This table holds calculated extinction coefficient at 589 nm and lattice parameter a of 7 crystals of space group I-4. Method: r2SCAN, program: VASP 6.6.1.

```
crystal      extinction coefficient at 589 nm   a (Å)
GeCO4                                     0.0  4.4567
TiGeO4                                    0.0  5.5168
Sc2CuAgS4                                 0.2  5.5658
AlGaCu2Se4                                0.5  5.6041
CuAgHgSiSe4                               0.9  5.8685
AlGaAu2Se4                                1.0  5.9038
AlGaAg2Se4                                0.2  6.0053
```

- A larger lattice parameter a is mostly found in crystals whose extinction coefficient at 589 nm is higher.
- Compare CuAgHgSiSe4 and AlGaAg2Se4: the extinction coefficient at 589 nm is higher for CuAgHgSiSe4 (0.9, against 0.2), but the lattice parameter a is smaller (5.8685 Å, against 6.0053 Å).
- Down one group the extinction coefficient at 589 nm changes direction along the way, as the series AlGaCu2Se4 0.5, AlGaAg2Se4 0.2, AlGaAu2Se4 1.0 shows.